The table below lists the density of states near the Fermi level, work function, mean nearest-neighbour distance and surface energy of 7 films with (10-10) faces, all calculated with PBEsol in the unnamed plane-wave code.

| crystal | crystal structure | film | DOS within 0.2 eV of the Fermi level (states/eV per atom) | work function (eV) | mean nearest-neighbour distance (Å) | surface energy (J/m²) |
|---|---|---|---|---|---|---|
| CaMg2(10-10) | P6_3/mmc | 16.2 Å | 0.757 | 3.2 | 3.212 | 0.70 |
| ZrS(10-10) | NiAs type | 11.6 Å | 0.541 | 3.8 | 2.559 | 1.35 |
| RhPb(10-10) | P6/mmm | 6.5 Å | 0.823 | 4.1 | 2.716 | 1.28 |
| ThRh2(10-10) | P6_3/mmc | 8.1 Å | 0.743 | 3.4 | 2.639 | 1.76 |
| AcN(10-10) | wurtzite | 14.7 Å | 0.100 | 1.9 | 2.436 | 0.76 |
| Pd2Te3(10-10) | R-3 | 8.1 Å | 0.481 | 4.7 | 2.614 | 0.59 |
| Hf2AlN(10-10) | P6_3/mmc | 13.7 Å | 0.541 | 3.9 | 2.366 | 2.61 |

Where the mean nearest-neighbour distance is larger, the density of states near the Fermi level is usually higher as well. The comparison of Pd2Te3(10-10) with Hf2AlN(10-10) goes against the trend. With 2.614 Å to 2.366 Å, Pd2Te3(10-10) has the larger mean nearest-neighbour distance, but with 0.481 states/eV per atom to 0.541 states/eV per atom, its density of states near the Fermi level is the lower of the two. The density of states near the Fermi level spans the range from 0.100 states/eV per atom for AcN(10-10) to 0.823 states/eV per atom for RhPb(10-10).